### Crystals of space group C222: effective hole mass, formation energy and density

Each row is one of 6 crystals of space group C222. The effective hole mass, formation energy and density come from calculations with PBEsol. The program was GPAW.

```
crystal   hole mass (mₑ)  formation energy (eV/atom)  density (g/cm³)
GeC2O6              1.99                     −0.9774             3.38
TiC2O6              1.97                     −1.5824             2.73
Al2B4PN5            0.65                     −0.7941             3.30
Zn3Te2S             0.22                     −0.4990             5.43
Zn3Te2Se            0.19                     −0.4746             5.68
Al2InAs3            0.17                     −0.3483             4.45
```

Crystals with a higher formation energy tend to have a higher density as well. The rule is not strict. Al2B4PN5 is an exception. Its formation energy is higher than that of GeC2O6 (−0.7941 eV/atom against −0.9774 eV/atom). Yet its density is lower: 3.30 g/cm³ against 3.38 g/cm³.